## Summary: bulk modulus and elastic constant C11 of crystals that contain nitrogen

The table lists the bulk modulus and elastic constant C11 of 13 crystals that contain nitrogen, which I calculated with PBEsol in the unnamed code.

```
crystal	structure	bulk modulus (GPa)	C11 (GPa)
NbN	rock salt	335.37	713.42
YIn4N5	I4/mmm	172.29	309.99
Ca6AuSiN2	Fm-3m	60.64	116.16
CaMg2N2	P-3m1	106.86	221.66
ScN	rock salt	214.17	429.43
ZrNb2MoN4	P-6m2	323.96	572.41
Zr3N	R-3c	141.93	231.76
HfMnN2	P3m1	266.39	419.86
Ga3As2N	P3m1	83.11	128.36
ScAlN2	P3m1	166.19	269.93
Ge3Sn3N8	P-6	99.21	157.67
CrMo3N4	P-6m2	378.24	637.67
HfTi3CN3	Pm-3m	286.30	638.18
```

NbN has the highest elastic constant C11 in the table (713.42 GPa), and Ca6AuSiN2 has the lowest elastic constant C11 (116.16 GPa). Crystals with a higher elastic constant C11 mostly have a higher bulk modulus as well. This does not hold for NbN and CrMo3N4. With 713.42 GPa against 637.67 GPa, NbN has the higher elastic constant C11, yet its bulk modulus is lower: 335.37 GPa against 378.24 GPa.

Whether every crystal here can be made is not something these calculations show. Some of them exist only on paper.